Crystals of space group P1 that contain sulfur: lattice parameter b and shear modulus

Here we look at 11 crystals of space group P1 that contain sulfur. The table shows their lattice parameter b and shear modulus. We calculated these values with PET-MAD-S 1.6+D3(BJ), using UPET 0.3.1.

| crystal | b (Å) | shear modulus (GPa) |
|---|---|---|
| Rb4B4Se5S7 | 7.1287 | 10.20 |
| Mg2Ag4Ge2Te5S3 | 7.2325 | 12.34 |
| Mg2Ag4Ge2Te7S | 7.5014 | 12.36 |
| GeSnTe3S | 6.0505 | 12.58 |
| GeSnTeS3 | 5.8827 | 12.85 |
| Zn2Cd4Te5S | 7.5680 | 16.90 |
| ZrSn3Se3S5 | 7.4436 | 20.11 |
| Al4Cu4Te3SeS4 | 5.5817 | 29.76 |
| Al2Cu2TeSeS2 | 5.5224 | 30.16 |
| Al4Cu4TeSe3S4 | 5.4779 | 30.62 |
| Mo3Se2S4 | 5.5638 | 34.09 |

Now compare the shear modulus with the lattice parameter b. Crystals with a higher shear modulus mostly have a smaller lattice parameter b. This is a tendency, not a strict rule. Be careful with this trend. For Zn2Cd4Te5S, the shear modulus is 16.90 GPa and the lattice parameter b is 7.5680 Å. For Rb4B4Se5S7, the shear modulus is 10.20 GPa and the lattice parameter b is 7.1287 Å. Here the higher shear modulus comes with a lattice parameter b that is larger.

Let us compare averages. The 3 crystals that contain copper have a mean lattice parameter b of 5.5273 Å. The rest have a mean lattice parameter b of 6.7964 Å. Let us start with the lattice parameter b. Zn2Cd4Te5S has the largest lattice parameter b in the table, at 7.5680 Å. Al4Cu4TeSe3S4 has the smallest, at 5.4779 Å.